This data set lists the bulk modulus and minimum optical phonon frequency of 11 crystals of space group C2/m, all calculated with PBE in the unnamed plane-wave code.

\begin{tabular}{lrr}
\hline
crystal & bulk modulus (GPa) & min. optical phonon at Γ (cm⁻¹) \\
\hline
Zr2V2WMo & 173.2 & 143.8 \\
Sc4In3N7 & 180.1 & 127.0 \\
Ti5SnN6 & 231.3 & 126.5 \\
Sc4AlInN6 & 195.8 & 126.2 \\
Hf3Ti2N5 & 252.7 & 106.3 \\
Al2Cu2Pt & 146.2 & 94.3 \\
Sr4NbAlO8 & 120.6 & 89.8 \\
K2MgFeF6 & 53.1 & 86.5 \\
Na2FeCoF6 & 56.9 & 75.5 \\
MnGa2FeF10 & 87.8 & 37.1 \\
Ca4NbAsS8 & 52.5 & -216.4 \\
\hline
\end{tabular}

The minimum optical phonon frequency is highest for Zr2V2WMo, with 143.8 cm⁻¹, and lowest for Ca4NbAsS8, with −216.4 cm⁻¹. In general, the minimum optical phonon frequency follows the bulk modulus: where the bulk modulus is higher, the minimum optical phonon frequency is usually higher too. Set against Zr2V2WMo, Hf3Ti2N5 breaks the pattern: with 252.7 GPa its bulk modulus is higher than the 173.2 GPa of Zr2V2WMo, but with 106.3 cm⁻¹ its minimum optical phonon frequency is lower than the 143.8 cm⁻¹ of Zr2V2WMo. With bulk moduli of 53.1 GPa and 52.5 GPa, K2MgFeF6 and Ca4NbAsS8 are almost alike in this respect, yet their minimum optical phonon frequencies differ clearly, at 86.5 cm⁻¹ and −216.4 cm⁻¹. The phonon frequencies are tabulated with imaginary values written as negative numbers, and a structure with such a value is not stable in this form. Not every crystal here is known to be makeable, since calculations of this kind do not settle that question, and some exist only on paper.